### A table of band gaps for crystals that contain arsenic

Below are the band gaps of 13 crystals that contain arsenic. They come from RPBE calculations in GPAW 26.7.0. The crystal structures were relaxed with PBEsol beforehand. Unlike the other columns, the mean atomic mass needs no calculation. The formula gives it.

```json
[
  {"crystal": "Al5As2P3", "structure": "Imm2", "band gap (eV)": 1.38, "mean atomic mass (u)": 37.8},
  {"crystal": "Mg5ZnBiAsP2", "structure": "Amm2", "band gap (eV)": 0.19, "mean atomic mass (u)": 53.3},
  {"crystal": "Al3Ga5As4P4", "structure": "Cm", "band gap (eV)": 1.46, "mean atomic mass (u)": 53.3},
  {"crystal": "Cu6AsP3", "structure": "R-3m", "band gap (eV)": 0.00, "mean atomic mass (u)": 54.9},
  {"crystal": "Li3Ag3AsP", "structure": "P3m1", "band gap (eV)": 0.00, "mean atomic mass (u)": 56.3},
  {"crystal": "InBAsP", "structure": "P3m1", "band gap (eV)": 0.00, "mean atomic mass (u)": 57.9},
  {"crystal": "Na2Mn2SbAs", "structure": "P4mm", "band gap (eV)": 0.24, "mean atomic mass (u)": 58.8},
  {"crystal": "Al6Sb3As2P", "structure": "Cm", "band gap (eV)": 0.55, "mean atomic mass (u)": 59.0},
  {"crystal": "Ag6AsPS6", "structure": "R3", "band gap (eV)": 1.08, "mean atomic mass (u)": 67.5},
  {"crystal": "Pb3As2O8", "structure": "C2", "band gap (eV)": 3.44, "mean atomic mass (u)": 69.2},
  {"crystal": "GaIn2As2P", "structure": "Cm", "band gap (eV)": 0.33, "mean atomic mass (u)": 80.0},
  {"crystal": "NbAs", "structure": "WC type", "band gap (eV)": 0.00, "mean atomic mass (u)": 83.9},
  {"crystal": "NbMoAs2", "structure": "P-3m1", "band gap (eV)": 0.00, "mean atomic mass (u)": 84.7}
]
```

We find no clear link between mean atomic mass and band gap in these crystals.

With RPBE, calculated band gaps usually fall below measured values.